# Band gap, mean nearest-neighbour distance and surface energy across a set of films that contain oxygen

For 10 films that contain oxygen we list here the band gap, mean nearest-neighbour distance and surface energy, which were obtained from calculations with PBE, carried out in CP2K.

| crystal | crystal structure | film | band gap (eV) | mean nearest-neighbour distance (Å) | surface energy (J/m²) |
|---|---|---|---|---|---|
| SnSiO4(010) | Cmmm | 12.9 Å | 1.17 | 1.87 | 1.08 |
| IrO2(001) | rutile | 4.7 Å | 0.00 | 1.91 | 2.62 |
| SiO2(100) | Pna2_1 | 10.3 Å | 2.56 | 1.59 | 1.90 |
| ScAlO3(001) | Pnma | 9.9 Å | 3.51 | 1.93 | 1.65 |
| ZnO(001) | rock salt | 12.8 Å | 0.62 | 2.16 | 0.60 |
| SnO2(100) | I-4 | 10.0 Å | 1.82 | 1.98 | 0.11 |
| ZrHfO4(010) | Cmmm | 6.9 Å | 3.61 | 2.00 | 0.70 |
| NaCo2AgO4(010) | C2/m | 4.3 Å | 0.00 | 1.95 | 1.32 |
| RuO2(100) | rutile | 6.7 Å | 0.00 | 1.93 | 1.41 |
| Ta2O5(010) | Pmmn | 6.6 Å | 1.87 | 1.92 | 0.70 |

Comparing the surface energy with the mean nearest-neighbour distance, one finds that a higher surface energy goes with a smaller mean nearest-neighbour distance in most of the table. The tendency does not hold everywhere. Compared with SnSiO4(010), ScAlO3(001) has the higher surface energy (1.65 J/m² against 1.08 J/m²) but a mean nearest-neighbour distance that is larger, 1.93 Å against 1.87 Å. Among these crystals the surface energy is highest for IrO2(001), at 2.62 J/m², and lowest for SnO2(100), at 0.11 J/m².